The table that follows reports the ionisation energy, band gap and electron affinity of 9 films that contain arsenic, each calculated with HSE06@PBE in GPAW. All structures had previously been relaxed with PBE, a different method from the one used for the properties.

| crystal | crystal structure | film | ionisation energy (eV) | band gap (eV) | electron affinity (eV) |
|---|---|---|---|---|---|
| GaAlAs2(11-20) | P3m1 | 10.1 Å | 5.6 | 1.9 | 3.683 |
| Al5GaAs4P2(010) | Cm | 6.0 Å | 5.7 | 1.0 | 4.740 |
| AlAs(110) | zinc blende | 4.1 Å | 6.1 | 2.7 | 3.408 |
| Al2Ga3As5(100) | Imm2 | 8.1 Å | 5.5 | 1.8 | 3.761 |
| Al3AsP2(100) | I-4m2 | 5.9 Å | 5.9 | 1.0 | 4.899 |
| Al2GaAs3(100) | Imm2 | 4.1 Å | 5.9 | 2.6 | 3.357 |
| Ga2AsP(100) | – | 8 Å, As at the surface | 5.7 | 2.2 | 3.530 |
| K2NaAlAs2(010) | Ibam | 7.6 Å | 2.3 | 1.2 | 1.176 |
| Ga2SbAs(110) | – | 9 Å, As at the surface | 5.0 | 1.0 | 4.017 |

There is a broad tendency for the electron affinity to be smaller in crystals whose band gap is larger. Compare Ga2AsP(100) with K2NaAlAs2(010). The band gap is larger for Ga2AsP(100) (2.2 eV against 1.2 eV), but the electron affinity of Ga2AsP(100) is larger (3.530 eV against 1.176 eV).